### Calculated Poisson's ratio, elastic constant C12 and minimum optical phonon frequency for a set of crystals of three elements

For 8 crystals of three elements, the Poisson's ratio, elastic constant C12 and minimum optical phonon frequency given below were computed with VASP at the PBEsol level.

| crystal | Poisson's ratio | C12 (GPa) | min. optical phonon at Γ (cm⁻¹) |
|---|---|---|---|
| TiRu6W (P4/mmm) | 0.2926 | 231 | 115.36 |
| RbCu4S3 (P4/mmm) | 0.3061 | 21 | 61.80 |
| TaRuW2 (F-43m) | 0.3170 | 216 | 132.54 |
| PdSbS (P2_13) | 0.3375 | 72 | 75.05 |
| Mg3Te2Se (I-4m2) | 0.3583 | 25 | 45.92 |
| TiNbRu2 (Heusler) | 0.3646 | 207 | 178.48 |
| ScAlPd2 (Heusler) | 0.3677 | 128 | 101.16 |
| Y3GaN4 (P-43m) | 0.3845 | 114 | 142.24 |

The elastic constant C12 generally follows the minimum optical phonon frequency, being higher in crystals whose minimum optical phonon frequency is higher. A counterexample is given by TiNbRu2 and TiRu6W. With a minimum optical phonon frequency of 178.48 cm⁻¹, TiNbRu2 exceeds TiRu6W (115.36 cm⁻¹) in this respect, but its elastic constant C12, 207 GPa, is lower than the 231 GPa found for TiRu6W. Among the crystals considered, TiNbRu2 has the highest minimum optical phonon frequency (178.48 cm⁻¹), while Mg3Te2Se has the lowest (45.92 cm⁻¹). Separating the 3 crystals that contain ruthenium from the rest gives mean minimum optical phonon frequency values of 142.13 cm⁻¹ and 85.23 cm⁻¹, respectively.